**Calculated volume per atom and lattice parameter c of crystals of the CdI2 type**

We begin with a table of 19 crystals of the CdI2 type and their volume per atom and lattice parameter c. The values come from calculations with PET-OMAD-S, carried out in UPET 0.3.1.

<table>
<tr><th>crystal</th><th>volume per atom (Å³)</th><th>c (Å)</th></tr>
<tr><td>NbRe2</td><td>15.4</td><td>2.7342</td></tr>
<tr><td>SnTe2</td><td>29.9</td><td>5.6892</td></tr>
<tr><td>Mo2C</td><td>12.3</td><td>4.6223</td></tr>
<tr><td>LiAu2</td><td>15.7</td><td>6.7998</td></tr>
<tr><td>PdTe2</td><td>23.8</td><td>4.9157</td></tr>
<tr><td>LiCu2</td><td>11.8</td><td>6.3452</td></tr>
<tr><td>Sc2C</td><td>17.6</td><td>5.6303</td></tr>
<tr><td>ZrTe2</td><td>28.6</td><td>6.5985</td></tr>
<tr><td>Ti2O</td><td>11.9</td><td>4.7225</td></tr>
<tr><td>LiAg2</td><td>16.0</td><td>6.8320</td></tr>
<tr><td>AuPd2</td><td>15.4</td><td>6.8287</td></tr>
<tr><td>Li2F</td><td>11.6</td><td>4.9611</td></tr>
<tr><td>Ru2Mo</td><td>14.2</td><td>2.6544</td></tr>
<tr><td>BaSi2</td><td>24.6</td><td>5.2228</td></tr>
<tr><td>MnCo2</td><td>10.0</td><td>5.9380</td></tr>
<tr><td>In2Au</td><td>22.5</td><td>6.3030</td></tr>
<tr><td>Cu2Au</td><td>13.6</td><td>6.2693</td></tr>
<tr><td>Ag2H</td><td>12.0</td><td>4.8403</td></tr>
<tr><td>Zr2C</td><td>16.9</td><td>5.4004</td></tr>
</table>

Among the crystals in the table, SnTe2 has the largest volume per atom (29.9 Å³), and MnCo2 has the smallest volume per atom (10.0 Å³). For these crystals the lattice parameter c does not follow the volume per atom in any clear way.

A similar volume per atom does not mean a similar lattice parameter c. NbRe2 (15.4 Å³) and LiAu2 (15.7 Å³) show this, with lattice parameters c of 2.7342 Å and 6.7998 Å. Consider LiCu2 11.8 Å³, LiAg2 16.0 Å³, LiAu2 15.7 Å³. One element is replaced by the next one down the same group, yet the volume per atom shows no steady trend along the way. If we take the 3 crystals that contain tellurium, their mean volume per atom is 27.4 Å³. For the remaining crystals it is 15.1 Å³.